## Films that contain oxygen: ionisation energy, electron affinity and minimum direct gap

Here are 18 films that contain oxygen, each with its ionisation energy, electron affinity and minimum direct gap. The numbers come from calculations with HSE06@PBE, run in GPAW. The atomic positions and cells come from an earlier relaxation with PBEsol.

```
crystal	crystal structure	film	ionisation energy (eV)	electron affinity (eV)	minimum direct gap (eV)
LaYO3(010)	C2/m	3.8 Å	5.42	1.19	4.3
LaLuY2O6(010)	–	8 Å, Lu at the surface	5.79	1.70	4.4
Zr2Hf3O10(001)	–	8 Å, Zr at the surface	6.29	1.37	4.9
Na2LiN3O6(010)	Imm2	5.1 Å	6.33	1.92	4.6
YAlO3(11-20)	P3m1	6.6 Å	6.45	1.30	5.2
LiLa2TaO6(010)	P2_1/c	8.6 Å	6.56	1.55	5.1
MgO(10-10)	P6_3/mmc	9.1 Å	6.56	1.93	4.6
Li2HfO3(010)	C2/c	13.4 Å	6.65	1.86	4.8
LiGaO2(11-20)	R-3m	4.4 Å	6.81	3.17	3.7
In2O3(100)	Pbcn	15.9 Å	6.91	4.67	2.2
Nb2O5(010)	Pmmn	19.3 Å	6.96	3.93	3.8
Li3Al2GaO6(010)	C2/m	8.5 Å	7.36	2.30	5.1
LiTaO3(11-20)	R3c	5.1 Å	7.51	1.84	5.7
Al2O3(0001)	–	11 Å, Al at the surface	7.94	1.38	6.6
SrBiSbO6(11-20)	P312	10.9 Å	8.39	5.63	2.8
CaSb2O6(11-20)	P-31m	10.5 Å	8.56	4.99	3.6
NbBO4(110)	I4_1/amd	8.8 Å	9.11	4.33	4.8
SiO2(100)	rutile	12.6 Å	9.96	3.29	6.7
```

SiO2(100) has the highest ionisation energy in the table. The lowest belongs to LaYO3(010). In most cases, the crystals with the higher ionisation energy also show the larger electron affinity. Compare Al2O3(0001) with MgO(10-10). The ionisation energy is 7.94 eV for Al2O3(0001) and 6.56 eV for MgO(10-10). The electron affinity is 1.38 eV for Al2O3(0001) and 1.93 eV for MgO(10-10). So Al2O3(0001) has the higher ionisation energy but the smaller electron affinity. The tendency also breaks down for LiTaO3(11-20) and LiGaO2(11-20). With 7.51 eV, LiTaO3(11-20) has a higher ionisation energy than LiGaO2(11-20), which has 6.81 eV. Even so, the electron affinity of LiTaO3(11-20) is smaller, at 1.84 eV versus 3.17 eV. Split the table in two. The 3 crystals that contain yttrium average 5.89 eV in ionisation energy, and the remaining ones average 7.46 eV.